Crystals of space group P3m1 that contain chlorine: calculated density and lattice parameter a

The table below collects the calculated density and lattice parameter a of 6 crystals of space group P3m1 that contain chlorine, obtained with r2SCAN+rVV10 in the unnamed plane-wave code. Unlike the other columns, the mean atomic mass comes from the formula, not from the calculations.

| crystal | density (g/cm³) | mean atomic mass (u) | a (Å) |
|---|---|---|---|
| Y2Bi2AsCl | 6.5 | 117.69 | 3.98 |
| Lu2Bi2AsCl | 8.6 | 146.38 | 3.86 |
| Y2Bi2SbCl | 6.5 | 125.50 | 4.19 |
| Y2Bi2NCl | 7.3 | 107.54 | 3.53 |
| Y2Bi2PCl | 6.3 | 110.37 | 3.92 |
| PbCl2 | 5.1 | 92.70 | 4.38 |

Of the crystals listed, PbCl2 has the largest lattice parameter a, 4.38 Å, and Y2Bi2NCl the smallest, 3.53 Å. Crystals with a larger lattice parameter a mostly have a lower density. One exception is Y2Bi2SbCl: its lattice parameter a is larger than that of Y2Bi2PCl (4.19 Å against 3.92 Å), yet its density, 6.5 g/cm³, is higher than that of Y2Bi2PCl, 6.3 g/cm³. Going down the group in the series Y2Bi2NCl 3.53 Å, Y2Bi2PCl 3.92 Å, Y2Bi2AsCl 3.98 Å, Y2Bi2SbCl 4.19 Å, the lattice parameter a increases throughout.